For 16 point defects in crystals that contain selenium, the distance to the site's neighbours, change in volume per atom and substitution energy were calculated with PET-OMat-S+D3(BJ) using UPET, and the results are given below.

```
crystal	crystal structure	defect	mean distance to neighbours (Å)	change in volume (%)	substitution energy (eV)
W2TeSeS2	P3m1	Mo-doped, cell of 24 atoms	2.559	-0.1	-0.42
Bi2Se3	R-3m	Cl-doped, cell of 35 atoms	3.143	0.6	-0.83
Cd4Te3Se	P3m1	Bi-doped, cell of 32 atoms	2.817	0.6	1.74
GaInSe2	P3m1	Al-doped, cell of 32 atoms	2.519	-0.1	-0.23
Al2TeSe	P3m1	Ge-doped, cell of 32 atoms	2.552	-0.1	1.29
Ga4Se3S	P3m1	Sb-doped, cell of 32 atoms	2.604	1.4	1.98
Hf2SeS3	P3m1	As-doped, cell of 24 atoms	2.678	0.2	2.86
AlCdAsSe	R3m	Ga-doped, cell of 28 atoms	2.485	0.2	0.35
WSe2	P6_3/mmc	As-doped, +2.4% biaxial strain in the (0001) plane, cell of 24 atoms	2.568	-0.2	1.12
MoTeSe	P-6m2	Bi-doped, cell of 24 atoms	2.858	0.3	1.07
InSe	P-6m2	Rh-doped, cell of 32 atoms	2.453	-1.6	2.21
GaCuSe2	I-42d	As-doped, cell of 32 atoms	2.597	1.3	2.12
Mo2SeS3	P-3m1	P-doped, cell of 36 atoms	2.431	-0.3	1.55
ZrSe2	CdI2 type	Sc-doped, cell of 27 atoms	2.690	-0.1	-0.03
WMoSe4	P-6m2	V-doped, −1.2% biaxial strain in the (0001) plane, cell of 24 atoms	2.474	-0.7	-0.14
SiSe2	Ibam	Cu-doped, cell of 36 atoms	2.364	-1.1	2.79
```

Of all entries, the distance to the site's neighbours of Cl-doped Bi2Se3 was largest (3.143 Å), and that of Cu-doped SiSe2 was smallest (2.364 Å). As a tendency, the distance to the site's neighbours was larger for crystals with a larger change in volume per atom. Against this tendency, the distance to the site's neighbours of Sb-doped Ga4Se3S (2.604 Å) was smaller than that of Bi-doped MoTeSe (2.858 Å), even though its change in volume per atom was larger (1.4 % against 0.3 %). A further case was recorded for Ga-doped AlCdAsSe and As-doped WSe2: although the change in volume per atom of Ga-doped AlCdAsSe (0.2 %) was larger than that of As-doped WSe2 (-0.2 %), the distance to the site's neighbours of Ga-doped AlCdAsSe (2.485 Å) was smaller than that of As-doped WSe2 (2.568 Å).